# Results for crystals of space group Imma that contain oxygen: band gaps

The following table gives the band gaps of 10 crystals of space group Imma that contain oxygen, as calculated in Quantum ESPRESSO 7.5 with PBE. The structures used here come from an earlier relaxation with PBEsol. The mean atomic mass column follows from the chemical formula and does not depend on the calculations.

```
crystal	band gap (eV)	mean atomic mass (u)
LiMg2O4	0.0	17
LiCo2O4	0.0	27
MnFeNiO4	0.0	33
ZnNi2O4	0.0	35
SrTiO3	2.0	37
LaCoO3	0.0	49
LaGaO3	3.6	51
ZnCdSnO4	0.5	51
CsNbWO6	2.8	56
GaBiO3	1.3	65
```

In most cases, a higher mean atomic mass goes together with a larger band gap. Comparing GaBiO3 with LaGaO3 shows an exception. The mean atomic mass of GaBiO3 is higher (65 u against 51 u), while its band gap is smaller (1.3 eV against 3.6 eV). In the comparison of ZnCdSnO4 with SrTiO3, the tendency is broken as well. The mean atomic mass is 51 u for ZnCdSnO4 and 37 u for SrTiO3, so ZnCdSnO4 has the higher mean atomic mass. The band gap of ZnCdSnO4 is still smaller, with 0.5 eV against 2.0 eV. PBE generally underestimates band gaps compared with measurement.